# Degree of spin polarisation near the Fermi level and net spin moment per atom for a set of crystals that contain manganese

For 16 crystals that contain manganese, the degree of spin polarisation near the Fermi level and net spin moment per atom were calculated with LDA, using CP2K, and the results are collected in the following table. Prior to these calculations, each crystal structure was relaxed with PBEsol. The column of mean atomic masses was derived from the formulas, not from the calculations.

| crystal | structure | degree of spin polarisation (%) | mean atomic mass (u) | net moment per atom (μB) |
|---|---|---|---|---|
| MnFe2Ni3 | P2/m | 2.05 | 57.12 | 1.6 |
| MnZn | CsCl type | 2.36 | 60.16 | 1.5 |
| MnNi3 | Cu3Au type | 4.15 | 57.75 | 1.2 |
| MnCoNi2 | Pmmm | 4.29 | 57.81 | 1.4 |
| La2TiMnS6 | Fm-3m | 7.68 | 57.30 | 0.3 |
| MnHgTeSe | P3m1 | 20.25 | 115.52 | 1.2 |
| MnSiSb2 | P3m1 | 30.41 | 81.64 | 0.9 |
| CaMn2Ge2 | I4/mmm | 31.72 | 59.04 | 0.9 |
| YMnSi | P4/nmm | 39.59 | 57.31 | 0.6 |
| MnAl | P4/mmm | 43.08 | 40.96 | 1.2 |
| Mn2CdSi | P4/mmm | 43.91 | 62.59 | 1.2 |
| MnCoB2 | Pmn2_1 | 50.75 | 33.87 | 0.5 |
| MnCu3N | P4/mmm | 55.18 | 51.92 | 0.6 |
| LaMnSi | P4/nmm | 69.61 | 73.98 | 0.6 |
| Rb2MnAgF6 | Fm-3m | 100.00 | 44.77 | 0.4 |
| La2MnAlO6 | C2/m | 100.00 | 45.57 | 0.4 |

For the 3 crystals that contain nickel, the degree of spin polarisation near the Fermi level averages 3.50 %. The remaining crystals average 45.73 %. A tendency can be seen in the table: where the net spin moment per atom is larger, the degree of spin polarisation near the Fermi level is usually lower. An exception to this is found in Mn2CdSi and La2TiMnS6. The net spin moment per atom of Mn2CdSi is larger (1.2 μB against 0.3 μB), yet its degree of spin polarisation near the Fermi level is higher, at 43.91 % compared with 7.68 %.